**A table of mean nearest-neighbour distance and formation energy for crystals that contain rhenium**

The following table gives 20 crystals that contain rhenium together with their mean nearest-neighbour distance and formation energy, as obtained from LDA calculations run in SIESTA.

| crystal | mean nearest-neighbour distance (Å) | formation energy (eV/atom) |
|---|---|---|
| ReO3 (ReO3 type) | 1.86 | -2.1219 |
| ReW2O9 (P-3m1) | 1.87 | -2.3765 |
| Sr2LiReO6 (I4/m) | 2.02 | -2.9430 |
| Ba2LiReO6 (Fm-3m) | 2.09 | -2.9544 |
| VReS4 (P-6m2) | 2.35 | -0.9013 |
| ReMoS4 (P-3m1) | 2.39 | -0.9409 |
| NbReS4 (P-6m2) | 2.41 | -0.9641 |
| ReMo3Se3S5 (Pm) | 2.42 | -0.8325 |
| NbRe3Se4S4 (Pm) | 2.43 | -0.6577 |
| ReWSe2S2 (P3m1) | 2.43 | -0.6119 |
| ReSeS (P3m1) | 2.44 | -0.3626 |
| NbReTeS3 (P3m1) | 2.47 | -0.7407 |
| NbReSe3S (P3m1) | 2.50 | -0.5973 |
| Re4TeSe5S2 (P3m1) | 2.51 | -0.1070 |
| Re2Te2SeS (P3m1) | 2.54 | 0.0411 |
| Re2TeSe3 (P3m1) | 2.55 | 0.0209 |
| Co3Pt2Re3 (P-6m2) | 2.56 | -0.0415 |
| Ru5Re3 (Pmm2) | 2.65 | -0.0513 |
| Re4Te7Se (P3m1) | 2.66 | 0.2979 |
| ReW2MoTe8 (Pm) | 2.72 | -0.0392 |

As a rule, though not without exceptions, the crystals whose formation energy is higher also have a larger mean nearest-neighbour distance. Not every pair follows this pattern. Compare ReO3 and Ba2LiReO6: ReO3 has the higher formation energy, -2.1219 eV/atom to -2.9544 eV/atom, and still its mean nearest-neighbour distance, 1.86 Å, is smaller than the 2.09 Å of Ba2LiReO6.

The 4 crystals that contain oxygen have a mean formation energy of -2.5990 eV/atom, while the rest average -0.4055 eV/atom. The formation energy is highest for Re4Te7Se (0.2979 eV/atom) and lowest for Ba2LiReO6 (-2.9544 eV/atom).